This table covers 12 crystals that contain arsenic. Its columns give the densities of states near the Fermi level. The numbers come from LDA calculations run in VASP 6.6.1. The column with the mean atomic mass needs no calculation. You can get it from the formula alone.

```
crystal                DOS within 0.2 eV of the Fermi level (states/eV per atom)  mean atomic mass (u)
LuIn2Bi2As (P-6m2)                                                         0.061                   150
Cs2CoAsI (Ima2)                                                            0.736                   105
Cu3AuAs2 (P-4m2)                                                           0.340                    90
In4As3N (Pmm2)                                                             0.052                    87
PdGeAs (half-Heusler)                                                      0.533                    85
In3AsPN (P3m1)                                                             0.115                    77
GaIn2AsP2 (P-3m1)                                                          0.461                    73
VCo2MoAs4 (P-6m2)                                                          0.508                    71
Ba2SbAsS6 (Fm-3m)                                                          0.451                    66
In2BAsP2 (P-3m1)                                                           0.418                    63
Ga3InAs2N2 (Amm2)                                                          0.177                    63
AlAs (rock salt)                                                           0.391                    51
```

Let us start with the density of states near the Fermi level. Cs2CoAsI has the highest density of states near the Fermi level in the table, at 0.736 states/eV per atom. In4As3N has the lowest, at 0.052 states/eV per atom. Sorting the crystals by density of states near the Fermi level does not sort them by mean atomic mass. No clear link between the two appears here. Take the 3 crystals that contain nitrogen. Their density of states near the Fermi level averages 0.115 states/eV per atom. The other crystals average 0.433 states/eV per atom.